**Net spin moment per atom, formation energy and volume per atom of crystals of space group R-3m**

We ran PBE+U calculations in VASP 6.6.1 for 8 crystals of space group R-3m. The table shows the resulting net spin moment per atom, formation energy and volume per atom. The mean atomic mass follows directly from each formula.

```
crystal     mean atomic mass (u)  net moment per atom (μB)  formation energy (eV/atom)  volume per atom (Å³)
VNi3Cu4O8                     38                      0.31                       -1.10                   9.8
Co3Cu2MoO8                    38                      0.50                       -1.34                  11.1
Li2Mn3SeO8                    28                      0.91                       -1.84                  11.2
NaCr3Fe2O8                    30                      0.07                       -2.06                  11.0
Li2MnCu3F8                    29                      0.43                       -2.24                  12.3
CsRb2Ni3F9                    43                      0.13                       -2.63                  16.0
K3Co2NiF9                     31                      0.53                       -2.63                  15.1
SrNb2V2O11                    34                      0.00                       -2.85                  15.7
```

The highest formation energy in the table belongs to VNi3Cu4O8, at -1.10 eV/atom. The lowest belongs to SrNb2V2O11, at -2.85 eV/atom. Where the formation energy is higher, the volume per atom is usually smaller. The tendency does not hold for Co3Cu2MoO8 compared with NaCr3Fe2O8. Co3Cu2MoO8 has the higher formation energy, -1.34 eV/atom against -2.06 eV/atom. Its volume per atom of 11.1 Å³ is still larger than the 11.0 Å³ of NaCr3Fe2O8. The 3 crystals that contain copper have a mean formation energy of -1.56 eV/atom. The others average -2.40 eV/atom.